A table of crystals of space group Pm that contain oxygen with band gap and density

We ran r2SCAN in VASP 6.6.1 on 8 crystals of space group Pm that contain oxygen. What came out is the band gap and density you see in the table.

| crystal | band gap (eV) | density (g/cm³) |
|---|---|---|
| Hf2NbWO8 | 0.0 | 8.758 |
| Ti2WSiO8 | 0.0 | 6.045 |
| Mg2Zn3Cd3O8 | 1.0 | 5.489 |
| Ti3SiO8 | 3.1 | 2.736 |
| ZrHfSn2O8 | 3.6 | 7.531 |
| ZrHf2GeO8 | 4.3 | 4.672 |
| ZrHfGe2O8 | 4.5 | 6.617 |
| ZrHfSi2O8 | 4.8 | 5.876 |

Which crystal has the highest density? That's Hf2NbWO8, at 8.758 g/cm³. The lowest belongs to Ti3SiO8, at 2.736 g/cm³. In this set of crystals, the density and the band gap don't show a clear connection. Mean density: 6.691 g/cm³ for the 5 crystals that contain hafnium, 4.757 g/cm³ for the others.